## Calculated formation energy and mean nearest-neighbour distance: crystals that contain titanium

Calculated formation energy and mean nearest-neighbour distance are given here for 16 crystals that contain titanium. The method is PET-OMAD-S, and the program is UPET 0.3.1.

```
crystal     structure  formation energy (eV/atom)  mean nearest-neighbour distance (Å)
ZrTi3N4          C2/m                      -1.927                                2.100
HfTi2Ta3N6       Pmm2                      -1.544                                2.147
Ba2TiNbSe6      P-3m1                      -1.425                                2.747
TiVB2            C2/m                      -0.892                                2.020
Ti4AlC3      P6_3/mmc                      -0.863                                2.186
HfTi3Si4       P2_1/m                      -0.854                                2.487
TiAlPd2       Heusler                      -0.775                                2.675
Zr2TiTaSi8       Amm2                      -0.651                                2.529
TiWSi4           Amm2                      -0.373                                2.533
Ti6InPb         P-6m2                      -0.151                                2.887
TiTaRu2         P-6m2                      -0.148                                2.617
TiMo5            P2/m                      -0.086                                2.688
TiW2             Cmmm                      -0.036                                2.684
Ti2CdPb        I4/mmm                      -0.017                                2.895
TiTaW            Imma                       0.004                                2.749
HfTi             Pmm2                       0.013                                2.791
```

The mean nearest-neighbour distance and the formation energy tend to rise together in this table. Compare Ba2TiNbSe6 with Zr2TiTaSi8. The mean nearest-neighbour distance of Ba2TiNbSe6 is larger: 2.747 Å against 2.529 Å. The formation energy of Ba2TiNbSe6 is lower: -1.425 eV/atom against -0.651 eV/atom. The crystals Ba2TiNbSe6 and TiTaW have nearly the same mean nearest-neighbour distance, 2.747 Å and 2.749 Å. Their formation energy differs clearly, with -1.425 eV/atom for Ba2TiNbSe6 and 0.004 eV/atom for TiTaW.